### Minimum optical phonon frequency, lattice parameter a and maximum zone-centre phonon frequency without LO shift for a set of crystals of space group I-4m2 that contain sulfur

We report calculated minimum optical phonon frequency, lattice parameter a and maximum zone-centre phonon frequency without LO shift for 10 crystals of space group I-4m2 that contain sulfur. Calculations used SevenNet-l3i5 in SevenNet 0.13.0.

```
crystal    min. optical phonon at Γ (cm⁻¹)  a (Å)  max. phonon at Γ, no LO shift (cm⁻¹)
InGeSbS4                           -191.54   5.50                                258.88
ErAgSO                             -239.62   5.15                                402.67
GaGeSbS4                           -187.69   5.42                                289.89
YGeSbS4                            -189.04   5.50                                246.46
ScAgSO                             -298.09   5.00                                421.80
Cd2PbSe2S                            24.74   4.41                                226.45
GeSb2S4                            -173.96   5.52                                217.23
ScGeSbS4                           -164.94   5.39                                269.60
Zn5TeS4                              44.48   3.94                                295.17
GeBi2S4                            -159.21   5.63                                213.61
```

Crystals with a higher maximum zone-centre phonon frequency without LO shift tend to have a smaller lattice parameter a. GaGeSbS4 deviates from this trend: its maximum zone-centre phonon frequency without LO shift (289.89 cm⁻¹) exceeds that of Cd2PbSe2S (226.45 cm⁻¹), yet its lattice parameter a (5.42 Å) is larger than that of Cd2PbSe2S (4.41 Å). The lattice parameter a of GeBi2S4, 5.63 Å, is the maximum of the set. The minimum, 3.94 Å, belongs to Zn5TeS4. Convention: imaginary phonon frequencies appear as negative numbers in the table. Any such value signals that the structure is not stable as given.